Calculated volume per atom and effective electron mass of crystals that contain hydrogen

The following table holds calculated values of the volume per atom and effective electron mass for 12 crystals that contain hydrogen. The calculations were done with r2SCAN in VASP.

| crystal | structure | volume per atom (Å³) | electron mass (mₑ) |
|---|---|---|---|
| CsKGeH6O6 | R3 | 11.1 | 0.42 |
| Zn4AsPH2O10 | P1 | 11.2 | 0.40 |
| Cs2HI | P4/mbm | 43.1 | 0.67 |
| Li2HCl | R-3m | 13.0 | 0.48 |
| SrAsH | R3m | 22.4 | 0.38 |
| CaGeH2O4 | I-42d | 10.2 | 0.44 |
| ZnH8Br2N4 | C2/m | 10.3 | 0.59 |
| BaPH | R3m | 24.8 | 0.45 |
| ScH3C3O6 | R3m | 8.6 | 1.20 |
| GaH3NF3 | Aem2 | 8.9 | 0.54 |
| BaAsH | R3m | 26.4 | 0.42 |
| AlH3 | R-3c | 8.3 | 0.33 |

No clear relation between the effective electron mass and the volume per atom can be seen in this table. The effective electron mass ranges from 0.33 mₑ for AlH3 to 1.20 mₑ for ScH3C3O6.